# Calculated longitudinal speed of sound and elastic constant C33 of crystals that contain germanium

The table below lists the longitudinal speed of sound and elastic constant C33 of 19 crystals that contain germanium. All values were calculated with SevenNet-l3i5 in SevenNet 0.13.0.

```
crystal                longitudinal speed of sound (km/s)  C33 (GPa)
TiWGe (I4mm)                                        5.226        334
Zn3Si2GeP6 (P31m)                                   5.147        127
Si3Ge7 (R3m)                                        5.179        118
Ru5Si4Ge (R-3m)                                     6.198        338
GeSnO4 (P-42_1m)                                    7.087        435
GeSeS (P4/mbm)                                      4.420         88
MgGeN2 (R-3m)                                       7.462        376
TaNb3In2Ge4Sb2 (I4mm)                               4.503        149
AlCo4Ge (P-6m2)                                     5.867        364
ScCdGe (P6_3mc)                                     3.916         85
Ti3Co3Si2Ge (P-62m)                                 6.247        248
Ru4SiGe3 (R3)                                       4.712        246
GeO2 (P3_221)                                       4.274         97
Cd4SiGeO8 (P3m1)                                    4.659        215
SrGa2Ge2O8 (P-3)                                    5.403        113
GeSnPb2 (P3m1)                                      2.626         73
GePb (wurtzite)                                     2.366         36
GePbSeS (P4/mmm)                                    3.893        141
ZrHfGe2O8 (I-4)                                     6.792        290
```

The longitudinal speed of sound and the elastic constant C33 tended to rise together: where the longitudinal speed of sound was higher, the elastic constant C33 was usually higher as well. This did not hold for SrGa2Ge2O8 and Cd4SiGeO8. The longitudinal speed of sound of SrGa2Ge2O8, 5.403 km/s, exceeded that of Cd4SiGeO8, 4.659 km/s, but the elastic constant C33 of SrGa2Ge2O8 was lower, at 113 GPa against 215 GPa. A mean elastic constant C33 of 83 GPa was found for the 3 crystals that contain lead, and one of 226 GPa for the rest.